## Table of phonon-limited resistivity at 300 K and product of resistivity and mean free path for crystals that contain silver

The table below gives calculated phonon-limited resistivity at 300 K and product of resistivity and mean free path for 14 crystals that contain silver, obtained with PBEsol as implemented in the unnamed code. Mean atomic mass depends only on the formula, so it is listed as given rather than computed.

| crystal | mean atomic mass (u) | resistivity from phonons at 300 K (μΩ cm) | resistivity × mean free path (×10⁻¹⁶ Ω m²) |
|---|---|---|---|
| AgPt5 (P4/mmm) | 180.54 | 14 | 5.92 |
| AgRh3 (P4/mmm) | 104.15 | 7 | 6.09 |
| AgMo3 (Cu3Au type) | 98.93 | 12 | 7.42 |
| CuAgRhIr (P3m1) | 116.64 | 12 | 7.66 |
| CuAgSn (half-Heusler) | 96.71 | 6 | 8.46 |
| CuAg3 (Cu3Au type) | 96.79 | 2 | 8.62 |
| Cu3AgPt2 (P3m1) | 114.78 | 3 | 8.65 |
| InAg3 (I4/mmm) | 109.61 | 5 | 8.83 |
| AgAu (P3m1) | 152.42 | 3 | 9.00 |
| InAg3 (Cu3Au type) | 109.61 | 5 | 9.09 |
| AgAu5 (R32) | 182.12 | 3 | 9.12 |
| MgScAg2 (Heusler) | 71.25 | 14 | 10.25 |
| TiCu4Ag (F-43m) | 68.32 | 58 | 10.31 |
| SrAg5 (P6/mmm) | 104.50 | 7 | 11.43 |

Of the crystals listed, AgPt5 has the smallest product of resistivity and mean free path (5.92 ×10⁻¹⁶ Ω m²) and SrAg5 the largest (11.43 ×10⁻¹⁶ Ω m²). The mean atomic mass of a crystal here gives little indication of its product of resistivity and mean free path. For AgPt5 and AgAu5, the mean atomic mass is much the same, 180.54 u as against 182.12 u. The product of resistivity and mean free path is not: 5.92 ×10⁻¹⁶ Ω m² for AgPt5 and 9.12 ×10⁻¹⁶ Ω m² for AgAu5.